Calculations with PBEsol in VASP provided the elastic constant C44, elastic constant C12, band gap and Fermi velocity of the 8 crystals of space group Fd-3m listed here.

| crystal | C44 (GPa) | C12 (GPa) | band gap (eV) | mean Fermi velocity (×10⁵ m/s) |
|---|---|---|---|---|
| VW | 59.1 | 193.87 | 0.00 | 5.2 |
| AlCd | 16.5 | 66.32 | 0.00 | 12.6 |
| LiTl | 14.1 | 33.69 | 0.00 | 6.3 |
| ZnCu | 98.0 | 133.77 | 0.00 | 13.0 |
| LiZn | 52.4 | 39.85 | 0.00 | 10.1 |
| LiCd | 36.5 | 37.49 | 0.00 | 10.4 |
| ZnAg | 49.5 | 113.62 | 0.00 | 14.3 |
| TaW | 78.8 | 198.78 | 0.00 | 6.8 |

In this set, LiTl has the lowest elastic constant C44, 14.1 GPa, and ZnCu the highest, 98.0 GPa. The elastic constant C12 and the elastic constant C44 tend to rise together: a higher elastic constant C12 usually comes with a higher elastic constant C44. VW does not follow this tendency: its elastic constant C12 is higher than that of ZnCu (193.87 GPa compared with 133.77 GPa), yet its elastic constant C44 is lower (59.1 GPa compared with 98.0 GPa). Averaged over the 3 crystals that contain lithium, the elastic constant C44 is 34.3 GPa, compared with 60.4 GPa for the rest.